Work function and net spin moment per atom computed for single layers

For 11 single layers I have put together the work function and net spin moment per atom below. None of these numbers are measured. They come from r2SCAN calculations run in VASP 6.6.1. For the crystal structures, a relaxation with another method, PBE, was done first.

| crystal | work function (eV) | net moment per atom (μB) |
|---|---|---|
| Ti2ReSn2Se10 | 5.77 | 0.079 |
| ZrTiVS6 | 6.13 | 0.111 |
| VPt2Se6 | 5.61 | 0.114 |
| VSnSe4 | 5.84 | 0.162 |
| ZrVSe4 | 5.75 | 0.188 |
| HfVSe3S | 5.84 | 0.194 |
| VPt2Te6 | 5.10 | 0.197 |
| V2SnS6 | 6.21 | 0.222 |
| ZrTiMoS6 | 5.93 | 0.223 |
| VCrBr6 | 6.20 | 0.625 |
| NiO | 4.85 | 0.687 |

The net spin moment per atom ranges from 0.079 μB for Ti2ReSn2Se10 up to 0.687 μB for NiO. In this table the work function and the net spin moment per atom show no clear relation to each other. The work function is almost identical for V2SnS6 and VCrBr6, at 6.21 eV and 6.20 eV. Their net spin moment per atom is not: 0.222 μB for V2SnS6 and 0.625 μB for VCrBr6.